We computed the maximum atomic spin moment and minimum direct gap of 6 crystals that contain fluorine at the PBE level in VASP, and the table gathers the values. Before the calculations reported here, each structure was relaxed with PBEsol. The mean atomic mass is not produced by the calculations but is fixed by the formula.

```json
[
  {"crystal": "MnF2", "structure": "P4_2/mnm", "max. spin moment of an atom (μB)": 4.5, "mean atomic mass (u)": 31.0, "minimum direct gap (eV)": 2.30},
  {"crystal": "FeF3", "structure": "R-3c", "max. spin moment of an atom (μB)": 4.0, "mean atomic mass (u)": 28.2, "minimum direct gap (eV)": 1.64},
  {"crystal": "NiF2", "structure": "P4_2/mnm", "max. spin moment of an atom (μB)": 1.6, "mean atomic mass (u)": 32.2, "minimum direct gap (eV)": 1.41},
  {"crystal": "NiF2", "structure": "rutile", "max. spin moment of an atom (μB)": 1.6, "mean atomic mass (u)": 32.2, "minimum direct gap (eV)": 1.41},
  {"crystal": "CoF2", "structure": "rutile", "max. spin moment of an atom (μB)": 2.6, "mean atomic mass (u)": 32.3, "minimum direct gap (eV)": 0.59},
  {"crystal": "FeF2", "structure": "P4_2/mnm", "max. spin moment of an atom (μB)": 3.6, "mean atomic mass (u)": 31.3, "minimum direct gap (eV)": 0.40}
]
```

The mean atomic mass and the maximum atomic spin moment largely run against each other here: a higher mean atomic mass usually comes with a smaller maximum atomic spin moment. One departure concerns CoF2 and NiF2 (P4_2/mnm). With 32.3 u, CoF2 has a higher mean atomic mass than NiF2 (P4_2/mnm) with 32.2 u, but its maximum atomic spin moment is larger: 2.6 μB compared with 1.6 μB.